### Table of crystals of two elements with formation energy and mean nearest-neighbour distance

The numbers below are calculated, not measured: formation energy and mean nearest-neighbour distance for 13 crystals of two elements, obtained with optB86b-vdW in VASP 6.6.1.

```
crystal            formation energy (eV/atom)  mean nearest-neighbour distance (Å)
WSe2 (P6_3/mmc)                        -0.553                               2.5456
NbN (NiAs type)                        -1.255                               2.2065
Ni2Mo (Immm)                           -0.103                               2.5328
TaTe4 (P4/mcc)                         -0.238                               2.8915
HfGe (rock salt)                       -0.617                               2.7086
In3Pb (Cmmm)                           -0.002                               3.3085
ThBi (NiAs type)                       -0.514                               3.2598
Pt2W (I4/mmm)                          -0.214                               2.7446
AuSn (NiAs type)                       -0.181                               2.8467
YSn3 (Cu3Au type)                      -0.509                               3.3127
WMo (CsCl type)                        -0.014                               2.7356
Zn2Ge3 (C2/m)                           0.169                               2.6515
Al5Ni (C2/m)                           -0.153                               2.7127
```

The highest formation energy in the table belongs to Zn2Ge3 (0.169 eV/atom). The lowest belongs to NbN (-1.255 eV/atom). If you compare the mean nearest-neighbour distance column with the formation energy column, there is no clear pattern between them in this set.